**Calculated density, volume per atom and shear modulus for crystals of space group Pm-3m**

Below you will find 11 crystals of space group Pm-3m with their density, volume per atom and shear modulus, all of them computed with optB88-vdW in CP2K.

```json
[
  {"crystal": "LaB6", "density (g/cm³)": 4.7, "volume per atom (Å³)": 10.3, "shear modulus (GPa)": 127.85},
  {"crystal": "BaB6", "density (g/cm³)": 4.3, "volume per atom (Å³)": 11.2, "shear modulus (GPa)": 130.29},
  {"crystal": "Ti3AuC", "density (g/cm³)": 8.0, "volume per atom (Å³)": 14.6, "shear modulus (GPa)": 104.23},
  {"crystal": "Na4ClF3", "density (g/cm³)": 2.4, "volume per atom (Å³)": 15.7, "shear modulus (GPa)": 25.22},
  {"crystal": "LaSc3As4", "density (g/cm³)": 5.1, "volume per atom (Å³)": 23.5, "shear modulus (GPa)": 49.18},
  {"crystal": "Cd4Te3S", "density (g/cm³)": 6.6, "volume per atom (Å³)": 27.4, "shear modulus (GPa)": 23.50},
  {"crystal": "Cs3RbH4", "density (g/cm³)": 3.3, "volume per atom (Å³)": 30.8, "shear modulus (GPa)": 8.36},
  {"crystal": "La4PTe3", "density (g/cm³)": 6.1, "volume per atom (Å³)": 32.9, "shear modulus (GPa)": 28.10},
  {"crystal": "SnPb3Te4", "density (g/cm³)": 7.2, "volume per atom (Å³)": 35.9, "shear modulus (GPa)": 23.45},
  {"crystal": "Rb4IBr3", "density (g/cm³)": 3.4, "volume per atom (Å³)": 43.3, "shear modulus (GPa)": 7.09},
  {"crystal": "Rb4I3Br", "density (g/cm³)": 3.5, "volume per atom (Å³)": 47.5, "shear modulus (GPa)": 6.33}
]
```

There is a general tendency for the volume per atom to fall as the shear modulus rises, though not in every case. La4PTe3 and Cd4Te3S go against this. The shear modulus of La4PTe3 is higher (28.10 GPa against 23.50 GPa), but its volume per atom is larger than that of Cd4Te3S (32.9 Å³ against 27.4 Å³). Taking the 3 crystals that contain rubidium on their own, their shear modulus averages 7.26 GPa, against 63.98 GPa for the rest.